The minimum optical phonon frequency, bulk modulus and Young's modulus of 13 crystals that contain cobalt were computed with PET-OMat-S in UPET 0.3.1. The table collects the results.

| crystal | min. optical phonon at Γ (cm⁻¹) | bulk modulus (GPa) | Young's modulus (GPa) |
|---|---|---|---|
| CoPtSi2 (Pmm2) | 126.92 | 190.8 | 178.71 |
| Mn3Co3Si2 (P-4m2) | 119.75 | 126.8 | 198.14 |
| CoRuAs (P4/nmm) | 119.43 | 205.5 | 206.89 |
| Co2NiPd (Pmmm) | 117.04 | 176.7 | 211.28 |
| MnFeCoNi9 (P4mm) | 110.72 | 175.3 | 236.21 |
| HfTiCo2Si2 (P2_1/m) | 108.75 | 174.5 | 238.95 |
| TiCo2WO8 (Amm2) | 101.48 | 61.8 | 85.96 |
| Co2NiAg (P4mm) | 100.02 | 148.3 | 155.99 |
| CoNi2RuSi8 (Cm) | 89.51 | 157.4 | 113.90 |
| CoNiRuSi6 (P3m1) | 80.95 | 151.3 | 109.22 |
| Co3Cu3Sb2 (Amm2) | 78.90 | 123.3 | 126.10 |
| In2CoAuSn6 (C2) | 43.45 | 51.4 | 54.73 |
| CoPO4 (P3_121) | 42.85 | 25.4 | 39.97 |

The minimum optical phonon frequency tends to be higher in crystals whose bulk modulus is higher. For HfTiCo2Si2 and Mn3Co3Si2 the order is not as expected. HfTiCo2Si2 has a higher bulk modulus (174.5 GPa against 126.8 GPa) and a lower minimum optical phonon frequency (108.75 cm⁻¹ against 119.75 cm⁻¹). The minimum optical phonon frequency is highest for CoPtSi2 and lowest for CoPO4.